Calculations with HSE03 in VASP 6.6.1 gave maximum atomic spin moment and gap between filled and empty levels for 13 point defects in crystals that contain phosphorus. The results are listed below. These calculations start from structures relaxed with another method, PBE.

| crystal | crystal structure | defect | max. spin moment of an atom (μB) | gap between filled and empty levels (eV) |
|---|---|---|---|---|
| Al4AsP3 | P-4m2 | P vacancy (site 2 of 2), +1.5% biaxial strain in the (001) plane, cell of 31 atoms | 0.05 | 0.0 |
| BP | I-4m2 | P vacancy, +1.6% biaxial strain in the (001) plane, cell of 31 atoms | 0.10 | 0.0 |
| MgCdPI | P3m1 | P-on-I antisite, −1% biaxial strain in the (0001) plane, cell of 36 atoms | 0.12 | 0.0 |
| In5As3P2 | R3m | As vacancy (site 2 of 3), cell of 29 atoms | 0.09 | 0.0 |
| AlInP2 | P3m1 | Pb-doped, cell of 36 atoms | 0.12 | 0.0 |
| NaSnP | Cmc2_1 | Ge-doped, +1% biaxial strain in the (10-10) plane, cell of 24 atoms | 0.19 | 0.0 |
| Al8AsP7 | Pmm2 | P-on-Al antisite (site 1 of 6), cell of 32 atoms | 0.00 | 0.0 |
| GaP | wurtzite | Ga vacancy, cell of 35 atoms | 0.27 | 0.1 |
| Al6Sb2As3P | Cm | As vacancy (site 2 of 3), cell of 35 atoms | 0.07 | 0.2 |
| LiPSe2 | Cc | As-doped, +2.4% biaxial strain in the (100) plane, cell of 32 atoms | 0.23 | 0.4 |
| Ge2AsP | – | 11.1% Si, sheet | 0.23 | 0.9 |
| BPO4 | I-4 | B vacancy, cell of 29 atoms | 0.55 | 1.3 |
| LiCuPO4 | P-1 | N-doped, cell of 28 atoms | 0.78 | 1.8 |

The maximum atomic spin moment is largest for N-doped LiCuPO4 (0.78 μB) and smallest for the P-on-Al antisite in Al8AsP7 (0.00 μB). A larger maximum atomic spin moment mostly goes with a larger gap between filled and empty levels.

Ge-doped NaSnP and the As vacancy in Al6Sb2As3P break the trend. The maximum atomic spin moment is larger for Ge-doped NaSnP (0.19 μB) than for the As vacancy in Al6Sb2As3P (0.07 μB). The gap between filled and empty levels is smaller for Ge-doped NaSnP (0.0 eV) than for the As vacancy in Al6Sb2As3P (0.2 eV). For the 4 crystals that contain aluminium, the maximum atomic spin moment averages 0.06 μB. For the remaining crystals it averages 0.28 μB.